## Table of electron affinity, minimum direct gap and ionisation energy for films with (100) faces that contain selenium

Listed here are 13 films with (100) faces that contain selenium with their electron affinity, minimum direct gap and ionisation energy. The values were calculated with HSE06, using VASP 6.6.1. The calculations start from structures relaxed beforehand with PBEsol.

| crystal | crystal structure | film | electron affinity (eV) | minimum direct gap (eV) | ionisation energy (eV) |
|---|---|---|---|---|---|
| PdSeS(100) | Pca2_1 | 5.8 Å | 4.524 | 1.590 | 6.021 |
| Zn3Hg3Te2Se4(100) | – | 11 Å, Te at the surface | 4.054 | 1.246 | 5.300 |
| Zn5TeSeS3(100) | Imm2 | 3.9 Å | 2.804 | 2.775 | 5.579 |
| Te5Se(100) | C2 | 17.6 Å | 4.430 | 1.022 | 5.288 |
| Pb3Se2S(100) | Immm | 8.5 Å | 3.292 | 1.782 | 4.962 |
| SnPb4Se5(100) | I4/mmm | 4.3 Å | 3.083 | 1.943 | 4.982 |
| GePbSeS(100) | Pmn2_1 | 10.2 Å | 3.748 | 1.203 | 4.623 |
| Cd2Hg3Te4Se(100) | Imm2 | 9.1 Å | 4.014 | 1.562 | 5.576 |
| ZrHfSe4(100) | I-4m2 | 7.9 Å | 4.788 | 1.444 | 5.876 |
| Zn3Hg3Se4S2(100) | – | 11 Å, S at the surface | 4.365 | 1.861 | 6.226 |
| SnPb2TeSe2(100) | Imm2 | 4.4 Å | 3.291 | 1.669 | 4.849 |
| ZrSe2(100) | P2_1/c | 19.2 Å | 5.058 | 0.914 | 5.972 |
| ZnCd2SeS2(100) | Imm2 | 6.1 Å | 3.576 | 2.871 | 6.447 |

There is a general tendency for the electron affinity to be smaller in crystals with a larger minimum direct gap. One exception is PdSeS(100): its minimum direct gap of 1.590 eV is larger than the 1.203 eV of GePbSeS(100), but its electron affinity, 4.524 eV, is larger than that of GePbSeS(100), 3.748 eV. A further exception is found in ZrHfSe4(100) and Te5Se(100). Although the minimum direct gap of ZrHfSe4(100) is larger, at 1.444 eV compared with 1.022 eV, its electron affinity (4.788 eV) is larger than that of Te5Se(100) (4.430 eV). Among the entries, 4 crystals contain lead. Their mean electron affinity is 3.353 eV, while that of the others is 4.179 eV. At one end of the range stands ZrSe2(100), with an electron affinity of 5.058 eV. At the other stands Zn5TeSeS3(100), with 2.804 eV.